For 12 crystals that contain lanthanum, the volume per atom and density given in the table were obtained from SevenNet-0 calculations performed with SevenNet.

```json
[
  {"crystal": "ThLa", "structure": "CsCl type", "volume per atom (Å³)": 33.616, "density (g/cm³)": 9.162},
  {"crystal": "La3Si2", "structure": "P4/mbm", "volume per atom (Å³)": 28.006, "density (g/cm³)": 5.608},
  {"crystal": "La2HfCuS6", "structure": "Fm-3m", "volume per atom (Å³)": 21.887, "density (g/cm³)": 5.404},
  {"crystal": "LaN", "structure": "rock salt", "volume per atom (Å³)": 18.678, "density (g/cm³)": 6.797},
  {"crystal": "LaNiSi2", "structure": "Cmcm", "volume per atom (Å³)": 18.054, "density (g/cm³)": 5.835},
  {"crystal": "LaNbSn2O6", "structure": "P4/mmm", "volume per atom (Å³)": 16.362, "density (g/cm³)": 5.736},
  {"crystal": "LaCo2P2", "structure": "I4/mmm", "volume per atom (Å³)": 15.999, "density (g/cm³)": 6.616},
  {"crystal": "LaInO3", "structure": "R-3c", "volume per atom (Å³)": 14.499, "density (g/cm³)": 6.911},
  {"crystal": "LaLu2YO6", "structure": "R32", "volume per atom (Å³)": 14.494, "density (g/cm³)": 7.719},
  {"crystal": "LaTaO4", "structure": "Cmc2_1", "volume per atom (Å³)": 14.076, "density (g/cm³)": 7.547},
  {"crystal": "NaLaZrHfO6", "structure": "Cm", "volume per atom (Å³)": 13.692, "density (g/cm³)": 6.399},
  {"crystal": "La2MnAlO6", "structure": "P4/mmm", "volume per atom (Å³)": 11.703, "density (g/cm³)": 6.466}
]
```

The density is highest for ThLa (9.162 g/cm³) and lowest for La2HfCuS6 (5.404 g/cm³). Within this table, the density and the volume per atom show no clear relation to each other. For any crystal, the density is the quotient of the mean atomic mass and the volume per atom. If the mass is given in u and the volume in Å³, a factor of 1.6605 converts this quotient to g/cm³.

Some of these crystals exist only on paper, and calculations of this kind cannot show whether all of them can be made.